Here 7 crystals of space group Pmn2_1 are listed with density and volume per atom. These values were calculated in SevenNet 0.13.0 with SevenNet-l3i5.

```
crystal    density (g/cm³)  volume per atom (Å³)
PtIrSi2               12.3                 15.00
FeBiBr                 8.7                 22.01
CoNiGe2                8.1                 13.43
Nb2MnCrP2              7.3                 13.46
WSnO5                  6.2                 14.63
GaAgHg2S4              6.0                 24.63
CaSO4                  2.8                 13.65
```

Of the crystals in the table, GaAgHg2S4 has the largest volume per atom, at 24.63 Å³. The smallest volume per atom belongs to CoNiGe2, at 13.43 Å³. In this table the density and the volume per atom show no clear relation. The density of a crystal follows from two quantities. These are the mean atomic mass and the volume per atom. Mass in u divided by volume in Å³, times 1.6605, gives the density in g/cm³.